For each of 8 crystals of space group P-6m2 that contain nitrogen, the table shows the elastic constant C13 and maximum zone-centre phonon frequency without LO shift. These figures were computed with PET-OMat-S, using UPET 0.3.1.

```
crystal      C13 (GPa)  max. phonon at Γ, no LO shift (cm⁻¹)
Sc2MnSiN4         93.9                                661.07
Cr2WN3            68.5                                540.44
CrMoCN           215.2                                712.91
Zr2TaNbN4        161.1                                643.26
Ta2Nb2CrN5       129.5                                653.56
Sc2Mn2N3Cl3       18.6                                567.11
Nb5MoN6          193.1                                642.45
Mn2In2N3Cl3       32.6                                509.51
```

As a rule here, the elastic constant C13 is higher in crystals whose maximum zone-centre phonon frequency without LO shift is higher. Not every crystal fits. Sc2MnSiN4 has the higher maximum zone-centre phonon frequency without LO shift (661.07 cm⁻¹, against 642.45 cm⁻¹ for Nb5MoN6) but the lower elastic constant C13 (93.9 GPa, against 193.1 GPa). Taken as a group, the 3 crystals that contain manganese have a mean maximum zone-centre phonon frequency without LO shift of 579.23 cm⁻¹. The remaining crystals have a mean of 638.52 cm⁻¹. CrMoCN has the highest maximum zone-centre phonon frequency without LO shift in the table, 712.91 cm⁻¹. The lowest maximum zone-centre phonon frequency without LO shift belongs to Mn2In2N3Cl3, at 509.51 cm⁻¹.